Elastic constant C44 and mean nearest-neighbour distance for a set of crystals that contain molybdenum

Listed: elastic constant C44 and mean nearest-neighbour distance of 19 crystals that contain molybdenum, computed with PET-OMat-S in UPET 0.3.1.

| crystal | structure | C44 (GPa) | mean nearest-neighbour distance (Å) |
|---|---|---|---|
| NbMoN2 | P-6 | 120.25 | 2.0664 |
| NbAl2Mo3N6 | P3m1 | 205.28 | 2.0947 |
| CrMoC2 | R-3m | 158.81 | 2.0986 |
| Zr2WMo3N6 | P3m1 | 238.05 | 2.1986 |
| ZrHfMoN3 | P3m1 | 177.03 | 2.2129 |
| Zr3Mo2N5 | R-3m | 178.77 | 2.2270 |
| Zr2TiMoN4 | P3m1 | 109.73 | 2.2335 |
| MoP | I4_1md | 102.05 | 2.4595 |
| Ta2WMoP4 | P3m1 | 182.93 | 2.4935 |
| NbCo2Mo | P4mm | 74.80 | 2.5271 |
| CoNiMo2 | P4/mmm | 61.66 | 2.5550 |
| TiMoSe2 | P-3m1 | 129.94 | 2.5849 |
| Nb2VMoSi8 | P4/mmm | 161.23 | 2.6078 |
| CoCuAgMo | F-43m | 71.55 | 2.6160 |
| NbWMoSi6 | I4mm | 164.27 | 2.6302 |
| Ta5Mo3 | R32 | 96.93 | 2.6713 |
| NbMo | R-3m | 12.96 | 2.7462 |
| NbMo3 | P4/mmm | 72.28 | 2.7692 |
| TiNb2Mo3 | P4/mmm | 9.40 | 2.7780 |

The mean nearest-neighbour distance ranges from 2.0664 Å for NbMoN2 to 2.7780 Å for TiNb2Mo3. A larger mean nearest-neighbour distance mostly goes with a lower elastic constant C44 here.

The trend is not followed by Ta2WMoP4 and NbMoN2. The mean nearest-neighbour distance of Ta2WMoP4 is larger (2.4935 Å, against 2.0664 Å for NbMoN2), while the elastic constant C44 of Ta2WMoP4, at 182.93 GPa, is higher than the 120.25 GPa of NbMoN2. Similar mean nearest-neighbour distance does not imply similar elastic constant C44, as shown by CoCuAgMo (2.6160 Å, 71.55 GPa) and NbWMoSi6 (2.6302 Å, 164.27 GPa).